# Lattice parameter a and lattice parameter b of crystals of space group P2/c

For 7 crystals of space group P2/c, we calculated the lattice parameter a and lattice parameter b with r2SCAN+D3(BJ)-ATM, running the unnamed code. Here is what came out.

```
crystal   a (Å)   b (Å)
NbGaO4   4.6046  5.5630
ScTaO4   4.8000  5.6750
YTaO4    5.1073  5.4382
ZrSiO4   5.2783  5.3528
LaTaO4   5.3128  5.7002
ZrGeO4   5.4218  5.4543
ZrHfO4   5.6556  5.6562
```

As far as this table goes, the lattice parameter a and the lattice parameter b look unrelated. Here is the lattice parameter b along one group: ScTaO4 5.6750 Å, YTaO4 5.4382 Å, LaTaO4 5.7002 Å. It neither rises nor falls all the way.